Table of band gaps: crystals that contain indium

The following 10 crystals that contain indium were calculated with PBEsol in VASP, and the table reports their band gaps. The geometries were taken from an earlier relaxation performed with PBE. The mean atomic mass column follows from the formula of each crystal and is included for reference. Band gaps calculated with PBEsol are usually smaller than measured ones.

| crystal | structure | band gap (eV) | mean atomic mass (u) |
|---|---|---|---|
| ScAlIn2N4 | Fmmm | 0.88 | 44.70 |
| ScAlIn2N4 | C2 | 1.47 | 44.70 |
| In6BiSb | P-6m2 | 0.00 | 127.46 |
| In2CS | R3m | 0.00 | 68.43 |
| InCu2Sb | P-6m2 | 0.00 | 90.92 |
| In5BiSb4 | I-4m2 | 0.00 | 127.01 |
| GaIn3N4 | P6_3mc | 0.00 | 58.78 |
| InOF | Fddd | 1.28 | 49.94 |
| ScAlGaInS6 | R3 | 1.53 | 44.88 |
| ScInN2 | Amm2 | 0.79 | 46.95 |

A larger band gap usually goes with a lower mean atomic mass in this table. One departure concerns ScAlGaInS6 and ScAlIn2N4 (Fmmm). The band gap is 1.53 eV for ScAlGaInS6 and 0.88 eV for ScAlIn2N4 (Fmmm), while the mean atomic mass is 44.88 u and 44.70 u respectively, so the mean atomic mass of ScAlGaInS6 is higher despite the larger band gap.